Each of the 8 elemental crystals in the table was calculated with PBE using VASP, and the columns give their Drude plasma energy and elastic constant C13.

| crystal | structure | Drude plasma energy (eV) | C13 (GPa) |
|---|---|---|---|
| Li | hcp | 6.48 | 4.78 |
| Os | hcp | 8.35 | 226.26 |
| Tc | hcp | 8.08 | 187.71 |
| Tl | hcp | 7.12 | 21.02 |
| Co | hcp | 6.33 | 116.10 |
| Bi | R-3m | 2.20 | 20.01 |
| Ru | hcp | 8.62 | 167.59 |
| Sc | hcp | 3.77 | 28.21 |

On the whole, the elastic constant C13 is higher where the Drude plasma energy is higher. An exception is found in Li and Sc, where the crystal with the higher Drude plasma energy, Li (6.48 eV against 3.77 eV), has the lower elastic constant C13, 4.78 GPa against 28.21 GPa. The highest Drude plasma energy in the table belongs to Ru (8.62 eV), the lowest to Bi (2.20 eV).